The table lists density and volume per atom for 9 crystals that contain oxygen, calculated with PBEsol+D3 in GPAW. The mean atomic mass is not a calculated result but follows from the formula.

```
crystal	density (g/cm³)	mean atomic mass (u)	volume per atom (Å³)
PbO (P4/nmm)	9.80	111.60	18.90
BiO (R3m)	9.04	112.49	20.66
SnO (P4/nmm)	6.79	67.35	16.46
CuO (Cccm)	6.21	39.77	10.64
BaTiO3 (Amm2)	6.13	46.64	12.64
ZnO (wurtzite)	5.79	40.69	11.66
Ti2O (CdI2 type)	5.29	37.24	11.68
SiO2 (rutile)	4.21	20.03	7.89
CaO (rock salt)	3.48	28.04	13.36
```

Of all entries, BiO reaches the largest volume per atom, 20.66 Å³, while SiO2 has the smallest volume per atom, 7.89 Å³. A larger volume per atom generally goes with a higher mean atomic mass here, though not in every case. The tendency fails for CaO compared with ZnO. Its volume per atom is larger (13.36 Å³ against 11.66 Å³), but its mean atomic mass is lower (28.04 u against 40.69 u).